A look at band gaps across crystals that contain oxygen

Below you'll find the band gaps of 19 crystals that contain oxygen. Everything was calculated in the unnamed plane-wave code at the PBEsol level. The mean atomic mass is fixed by the formula alone and isn't an output of the calculations.

```
crystal                    band gap (eV)  mean atomic mass (u)
In2O3 (Ia-3)                         1.0                    56
TiO (WC type)                        0.0                    32
TiO2 (I4/m)                          1.9                    27
MgO (P1)                             0.0                    20
IrO (NiAs type)                      0.0                   104
NaCuO2 (C2/m)                        0.5                    30
VCu3O4 (I-42m)                       0.1                    38
Cu2O (P4_2/nnm)                      0.5                    48
Eu2O3 (P-3m1)                        1.5                    70
SrO (CsCl type)                      2.7                    52
LuAsO4 (I4_1/amd)                    3.8                    52
SiO2 (C222_1)                        5.6                    20
ScBiO3 (R3c)                         3.1                    60
Cs2O (R-3m)                          0.9                    94
TiO2 (P4_2/nmc)                      2.5                    27
BiVO4 (I4_1/amd)                     2.5                    54
CaVO3 (cubic perovskite)             0.0                    28
CrPbO3 (cubic perovskite)            0.0                    61
La3SbO3 (C2/m)                       0.7                    84
```

There's no obvious trend connecting mean atomic mass with band gap in these data. The mean atomic mass of ScBiO3 is 60 u, that of CrPbO3 is 61 u, so hardly any difference. Their band gap, though, is 3.1 eV versus 0.0 eV.